Crystals of three elements: calculated elastic constant C44 and volume per atom

Using SevenNet with SevenNet-l3i5, the elastic constant C44 and volume per atom were calculated for 12 crystals of three elements, and the table below presents them side by side.

\begin{tabular}{lrrr}
\hline
crystal & structure & C44 (GPa) & volume per atom (Å³) \\
\hline
Sc2CdO4 & I-4 & 27 & 17.5 \\
SrZnO2 & R-3m & 5 & 19.5 \\
AlCoRu & half-Heusler & 22 & 15.5 \\
ZrNiP & P-62m & 75 & 14.5 \\
Ti6InSn & Pm-3 & 16 & 18.0 \\
La2ScIn9 & P-3m1 & 12 & 26.2 \\
GaRu6Sn & P-6m2 & 11 & 14.8 \\
ScZnAu6 & P4/mmm & 4 & 18.0 \\
B5SbAs4 & R3m & 54 & 14.7 \\
CrMoC2 & R-3m & 137 & 9.6 \\
TaVC2 & P4/mmm & 105 & 10.4 \\
YInCu2 & Heusler & 29 & 18.4 \\
\hline
\end{tabular}

Of all the crystals in the table, CrMoC2 has the highest elastic constant C44, at 137 GPa, whereas ScZnAu6 has the lowest elastic constant C44, at 4 GPa. If we order the crystals by volume per atom, we see that those with a larger volume per atom mostly have a lower elastic constant C44, though not in every case. YInCu2 and GaRu6Sn run against this tendency. YInCu2 has the larger volume per atom (18.4 Å³ against 14.8 Å³), while its elastic constant C44 of 29 GPa is higher than the 11 GPa of GaRu6Sn. Likewise, La2ScIn9 has a larger volume per atom than ScZnAu6, at 26.2 Å³ compared with 18.0 Å³, and yet the elastic constant C44 of La2ScIn9 (12 GPa) is higher than that of ScZnAu6 (4 GPa).